Computed minimum direct gap, mean nearest-neighbour distance and electron affinity of films with (010) faces that contain arsenic

Below are minimum direct gap, mean nearest-neighbour distance and electron affinity of 9 films with (010) faces that contain arsenic. They come from PBEsol calculations run in VASP 6.6.1.

| crystal | crystal structure | film | minimum direct gap (eV) | mean nearest-neighbour distance (Å) | electron affinity (eV) |
|---|---|---|---|---|---|
| Al5As4P(010) | Cm | 4.0 Å | 2.1 | 2.36 | 3.8 |
| Al3InAs4(010) | Cm | 4.1 Å | 2.0 | 2.43 | 3.7 |
| Al2AsP(010) | Pmc2_1 | 20.4 Å | 1.5 | 2.39 | 4.1 |
| AlB3As2P2(010) | Cm | 3.4 Å | 1.3 | 1.96 | 4.2 |
| AlGa3InAs5(010) | Imm2 | 4.1 Å | 1.3 | 2.42 | 3.8 |
| Al3SbAsP(010) | Cm | 8.2 Å | 1.2 | 2.42 | 4.4 |
| Ga5SbAs4(010) | Cm | 8.2 Å | 1.0 | 2.46 | 4.0 |
| Al6SbAsP4(010) | Cm | 17.9 Å | 1.0 | 2.39 | 4.6 |
| AlInAsP(010) | Pm | 6.1 Å | 0.5 | 2.43 | 4.9 |

The largest electron affinity belongs to AlInAsP(010). The smallest belongs to Al3InAs4(010). Sorting by the minimum direct gap roughly sorts the crystals by the electron affinity in reverse. The tendency does not hold for AlB3As2P2(010) and Ga5SbAs4(010). AlB3As2P2(010) has a larger minimum direct gap (1.3 eV vs. 1.0 eV). Its electron affinity is nonetheless larger (4.2 eV vs. 4.0 eV).